Calculated change in volume per atom and maximum atomic spin moment of point defects in crystals that contain aluminium

For 13 point defects in crystals that contain aluminium, the change in volume per atom and maximum atomic spin moment were calculated with PBEsol, using the unnamed code. The values are collected below.

| crystal | crystal structure | defect | change in volume (%) | max. spin moment of an atom (μB) |
|---|---|---|---|---|
| TiAlRu2 | Heusler | Mn-doped, cell of 32 atoms | −0.76 | 2.417 |
| TaAlCo2 | Heusler | Si-doped, cell of 32 atoms | −0.46 | 0.998 |
| Mn3Al10 | P6_3/mmc | Ga-doped, cell of 26 atoms | −0.04 | 0.868 |
| GaAlSb2 | R3m | Ti-doped, cell of 28 atoms | 0.60 | 0.736 |
| TiAlCo2 | Heusler | Ge-doped, cell of 32 atoms | 0.07 | 0.676 |
| Sc2AlInO6 | R3 | Ti-doped, cell of 40 atoms | −0.39 | 0.618 |
| AlGa3O6 | Cm | 8.33% N | 1.04 | 0.441 |
| AlGaSbP | Cm | Ni-doped, −1.5% biaxial strain in the (10-10) plane, cell of 36 atoms | −1.49 | 0.424 |
| MgAl2O4 | Cmcm | P-doped, cell of 70 atoms | 2.93 | 0.379 |
| SrAl4O7 | C2/c | P-doped, cell of 24 atoms | 3.01 | 0.367 |
| TaNbAl2N4O2 | P1 | C-doped, cell of 30 atoms | 1.14 | 0.349 |
| Al3GaO6 | Cm | P-doped, cell of 30 atoms | 4.09 | 0.273 |
| AlGaO3 | R3c | Pb-doped, cell of 40 atoms | 4.96 | 0.122 |

As a tendency, the crystals with the larger changes in volume per atom are those with the smaller maximum atomic spin moments, with some exceptions. This does not hold for Ga-doped Mn3Al10 against Ni-doped AlGaSbP. With −0.04 % its change in volume per atom is larger than the −1.49 % of Ni-doped AlGaSbP, but its maximum atomic spin moment is larger: 0.868 μB compared with 0.424 μB. The largest change in volume per atom in the set belongs to Pb-doped AlGaO3 at 4.96 %, the smallest to Ni-doped AlGaSbP at −1.49 %. Taking only the 7 crystals that contain oxygen, the mean change in volume per atom comes to 2.40 %, against −0.35 % for the remaining ones.